## Calculated density of states near the Fermi level and mean nearest-neighbour distance of films that contain thorium

In the following table, 12 films that contain thorium are compared by their density of states near the Fermi level and mean nearest-neighbour distance, as calculated with r2SCAN in the unnamed plane-wave code.

| crystal | crystal structure | film | DOS within 0.2 eV of the Fermi level (states/eV per atom) | mean nearest-neighbour distance (Å) |
|---|---|---|---|---|
| Th4ZnAg(101) | – | 9 Å, Zn at the surface | 1.288 | 3.0477 |
| Th4CuAg(101) | – | 9 Å, Ag at the surface | 1.225 | 2.9593 |
| Th2Al(101) | – | 9 Å, Al at the surface | 1.090 | 3.0505 |
| ThAg2(11-20) | P6/mmm | 7.2 Å | 1.083 | 2.9416 |
| ThTl3(111) | Cu3Au type | 5.5 Å | 0.992 | 3.1173 |
| ThNi(100) | Pnma | 20.8 Å | 0.889 | 2.7659 |
| ThGe2(100) | Cmmm | 6.0 Å | 0.858 | 2.7581 |
| ThRh2Si2(100) | I4/mmm | 4.1 Å | 0.856 | 2.4382 |
| ThReB4(010) | Cmmm | 4.8 Å | 0.773 | 2.0352 |
| Th3ScSi2Ge2(010) | – | 12 Å, Sc at the surface | 0.772 | 2.8203 |
| ThCu2Si2(100) | P4/nmm | 8.2 Å | 0.441 | 2.5004 |
| ThLuAl6(11-20) | P-6m2 | 12.6 Å | 0.437 | 2.7965 |

Of the crystals listed, Th4ZnAg(101) has the highest density of states near the Fermi level, at 1.288 states/eV per atom, and ThLuAl6(11-20) has the lowest, at 0.437 states/eV per atom. As a rule, though with some exceptions, the density of states near the Fermi level is higher for crystals whose mean nearest-neighbour distance is larger.

The tendency does not hold for ThLuAl6(11-20) and ThRh2Si2(100): ThLuAl6(11-20) has the larger mean nearest-neighbour distance of the two, 2.7965 Å against 2.4382 Å, but its density of states near the Fermi level, 0.437 states/eV per atom, is lower than that of ThRh2Si2(100), 0.856 states/eV per atom. Although the mean nearest-neighbour distance of ThNi(100) (2.7659 Å) is close to that of ThLuAl6(11-20) (2.7965 Å), the two crystals differ markedly in density of states near the Fermi level, with 0.889 states/eV per atom and 0.437 states/eV per atom.